Table of maximum gap near the Fermi level, distance to the site's neighbours and change in volume per atom: point defects in crystals that contain sulfur

For 11 point defects in crystals that contain sulfur, the maximum gap near the Fermi level, distance to the site's neighbours and change in volume per atom were calculated with PBE+D3(BJ), using GPAW 26.7.0. The values are collected below.

```
crystal    crystal structure                                                                defect  max. gap near the Fermi level (eV)  mean distance to neighbours (Å)  change in volume (%)
MoSeS                  P-3m1                                            Br-doped, cell of 24 atoms                                0.45                             2.61                 0.886
GeSnS4                  P3m1                                            In-doped, cell of 24 atoms                                0.24                             2.58                -1.208
Ga4Se3S                 P3m1                                                               8.33% I                                0.65                             2.78                 2.177
Mo2SeS3                 P3m1                                            As-doped, cell of 24 atoms                                0.50                             2.53                -0.429
WSeS                    P3m1                                            Cl-doped, cell of 36 atoms                                0.53                             2.48                -0.882
HfS2               CdI2 type                                            Ti-doped, cell of 27 atoms                                0.62                             2.45                -1.786
WMoS4                    R3m                                             V-doped, cell of 24 atoms                                0.70                             2.35                -1.498
WMo3Se5S3               P3m1                                                                20% As                                0.43                             2.57                -1.494
SnS2               CdI2 type  Sb-doped, −1.2% biaxial strain in the (0001) plane, cell of 27 atoms                                0.41                             2.61                -0.034
MoTeS                 P6_3mc                                            Sb-doped, cell of 24 atoms                                0.21                             2.81                 3.513
MoS2                P6_3/mmc                                                               6.25% P                                0.43                             2.41                -1.146
```

The change in volume per atom is largest for Sb-doped MoTeS (3.513 %) and smallest for Ti-doped HfS2 (-1.786 %). As a tendency, the crystals with the larger changes in volume per atom are also those with the larger distances to the site's neighbours, with some exceptions. This does not hold for As-doped Mo2SeS3 against In-doped GeSnS4. With -0.429 % its change in volume per atom is larger than the -1.208 % of In-doped GeSnS4, but its distance to the site's neighbours is smaller: 2.53 Å compared with 2.58 Å.